This entry collects volume per atom and density of 8 crystals that contain iodine. We calculated everything with PET-OMat-S, using UPET 0.3.1. The mean atomic mass doesn't depend on the calculations at all. It follows from the formula.

| crystal | structure | volume per atom (Å³) | mean atomic mass (u) | density (g/cm³) |
|---|---|---|---|---|
| KBaI3 | P4/mbm | 56.4 | 111 | 3.3 |
| InI | CsCl type | 38.0 | 121 | 5.3 |
| AgBiAsI | R3m | 29.0 | 130 | 7.4 |
| CaMg2CdI2N2 | Cmm2 | 25.4 | 60 | 3.9 |
| NiHI | P6_3/mmc | 17.8 | 62 | 5.8 |
| InI3O9 | P6_3 | 17.0 | 49 | 4.8 |
| Hf2ZnIN3 | P4/mmm | 15.2 | 84 | 9.2 |
| AlI3O9 | P6_3 | 14.8 | 42 | 4.8 |

The volume per atom of KBaI3 is largest in the table at 56.4 Å³, while that of AlI3O9 is smallest at 14.8 Å³. There is a general tendency for a larger volume per atom to come with a higher mean atomic mass. Not every pair follows it. For KBaI3 the volume per atom is 56.4 Å³ and for AgBiAsI it is 29.0 Å³, but the mean atomic mass of KBaI3 (111 u) is lower than that of AgBiAsI (130 u).

One caveat: calculations of this type can't tell whether all of these crystals can be made, and some are only on paper.